Computed work function, band gap, mean nearest-neighbour distance and density of states near the Fermi level of films with (11-20) faces

Using r2SCAN within VASP, we calculated the work function, band gap, mean nearest-neighbour distance and density of states near the Fermi level of 9 films with (11-20) faces. The results are collected in the table.

<table>
<tr><th>crystal</th><th>crystal structure</th><th>film</th><th>work function (eV)</th><th>band gap (eV)</th><th>mean nearest-neighbour distance (Å)</th><th>DOS within 0.2 eV of the Fermi level (states/eV per atom)</th></tr>
<tr><td>MgZr(11-20)</td><td>R-3m</td><td>9.1 Å</td><td>3.3</td><td>0.0</td><td>2.96</td><td>0.846</td></tr>
<tr><td>Ag(11-20)</td><td>R-3m</td><td>7.1 Å</td><td>4.2</td><td>0.0</td><td>2.82</td><td>0.251</td></tr>
<tr><td>HfSe(11-20)</td><td>WC type</td><td>3.5 Å</td><td>4.1</td><td>0.0</td><td>2.71</td><td>1.154</td></tr>
<tr><td>TiAl2Co(11-20)</td><td>R3m</td><td>5.7 Å</td><td>3.9</td><td>0.0</td><td>2.39</td><td>0.887</td></tr>
<tr><td>Co2NiSi6(11-20)</td><td>P-3m1</td><td>7.5 Å</td><td>5.1</td><td>0.0</td><td>2.29</td><td>0.509</td></tr>
<tr><td>TaNbN2(11-20)</td><td>P-6m2</td><td>7.3 Å</td><td>4.4</td><td>0.0</td><td>2.14</td><td>0.467</td></tr>
<tr><td>TaMoCN(11-20)</td><td>P-6m2</td><td>4.4 Å</td><td>4.0</td><td>0.0</td><td>2.07</td><td>0.619</td></tr>
<tr><td>NbAlN2(11-20)</td><td>R-3m</td><td>4.3 Å</td><td>3.8</td><td>0.0</td><td>2.03</td><td>0.298</td></tr>
<tr><td>NbVCO(11-20)</td><td>R3m</td><td>7.6 Å</td><td>3.7</td><td>0.0</td><td>1.99</td><td>0.628</td></tr>
</table>

Of all entries, MgZr(11-20) shows the largest mean nearest-neighbour distance, 2.96 Å, whereas the mean nearest-neighbour distance of NbVCO(11-20), 1.99 Å, is the smallest. For the crystals listed, the density of states near the Fermi level shows no evident dependence on the mean nearest-neighbour distance.